The table below collects the maximum shift of a host atom and defect formation energy for 11 point defects in crystals that contain cadmium, computed with MACE-MPA-0+D3(BJ) in MACE.

| crystal | crystal structure | defect | max. shift of a host atom (Å) | defect formation energy (eV) |
|---|---|---|---|---|
| CdBr2 | R-3m | Br interstitial, cell of 37 atoms | 1.92 | 1.22 |
| CdCl2 | R-3m | Cl interstitial, cell of 49 atoms | 1.92 | 2.93 |
| CdO | wurtzite | Xe interstitial, cell of 37 atoms | 1.49 | 3.26 |
| CdTe | zinc blende | Te vacancy, cell of 31 atoms | 0.75 | 1.67 |
| Cd5SeS4 | R3m | S vacancy (site 1 of 4), cell of 29 atoms | 0.69 | 2.83 |
| Ga2CdO4 | spinel | O vacancy, cell of 27 atoms | 0.60 | 4.31 |
| MgZnCdO3 | Cm | O vacancy (next to 2 Cd, 1 Mg and 1 Zn), cell of 35 atoms | 0.39 | 3.63 |
| Cd3TeSeS | P3m1 | Cd interstitial, cell of 37 atoms | 0.21 | 1.19 |
| Cd2SnO4 | spinel | Cd vacancy, cell of 27 atoms | 0.17 | 4.74 |
| MgCdF4 | P4/mmm | Mg-on-Cd antisite, cell of 24 atoms | 0.13 | −3.59 |
| CaCdO2 | P4/mmm | Cd-on-Ca antisite, cell of 32 atoms | 0.02 | 4.12 |

If we look down the defect formation energy column, the Cd vacancy in Cd2SnO4 has the highest defect formation energy, 4.74 eV, while the Mg-on-Cd antisite in MgCdF4 has the lowest defect formation energy, −3.59 eV. As for defect formation energy and maximum shift of a host atom, I can't see a clear link between them in these numbers. Split the table into the 5 crystals that contain oxygen and the others, and the mean defect formation energy is 4.01 eV for the first group and 1.04 eV for the second.